Below are 7 crystals of space group R-3m with their band gaps. The values come from SCAN calculations run in GPAW. The structures come from an earlier relaxation with r2SCAN. Unlike the other columns, the mean atomic mass needs no calculation. The formula fixes it.

| crystal | mean atomic mass (u) | band gap (eV) |
|---|---|---|
| In2TeS | 97.3 | 0.00 |
| HfTaC2 | 95.9 | 0.00 |
| CsBiF4 | 69.6 | 4.94 |
| RbBiF4 | 61.7 | 4.97 |
| KBiF4 | 54.0 | 4.98 |
| NaBiF4 | 51.3 | 4.78 |
| Al | 27.0 | 0.00 |

Down the group, the band gap does not move in one direction: NaBiF4 4.78 eV, KBiF4 4.98 eV, RbBiF4 4.97 eV, CsBiF4 4.94 eV. Knowing the band gap of a crystal here says little about its mean atomic mass. Crystals that contain fluorine, 4 in all, average 4.92 eV in band gap, against 0.00 eV for the rest.